## Crystals that contain nickel: maximum atomic spin moments

I ran TM calculations in VASP on 7 crystals that contain nickel to get their maximum atomic spin moments. The table gives the results. I used structures relaxed with PBEsol as input for these calculations. The mean atomic mass is determined by the formula and is not a computed result.

| crystal | structure | max. spin moment of an atom (μB) | mean atomic mass (u) |
|---|---|---|---|
| NiO | R-3m | 1.5 | 37.3 |
| FeNi3 | Cu3Au type | 2.9 | 58.0 |
| Mn3Ni2Pt | Pmma | 3.7 | 79.5 |
| FeNiPd2 | P4/mmm | 3.2 | 81.8 |
| Fe3Ni | C2/m | 2.6 | 56.6 |
| CoNi | P4/nmm | 1.7 | 58.8 |
| Fe3Ni2Pt | Pmma | 2.8 | 80.0 |

Crystals with a higher mean atomic mass mostly have a larger maximum atomic spin moment as well, though not without exceptions. Compare FeNiPd2 with Mn3Ni2Pt: the first has the higher mean atomic mass (81.8 u against 79.5 u) and still the smaller maximum atomic spin moment (3.2 μB against 3.7 μB). FeNi3 and CoNi are almost equal in mean atomic mass, at 58.0 u and 58.8 u. Their maximum atomic spin moments, 2.9 μB and 1.7 μB, are not.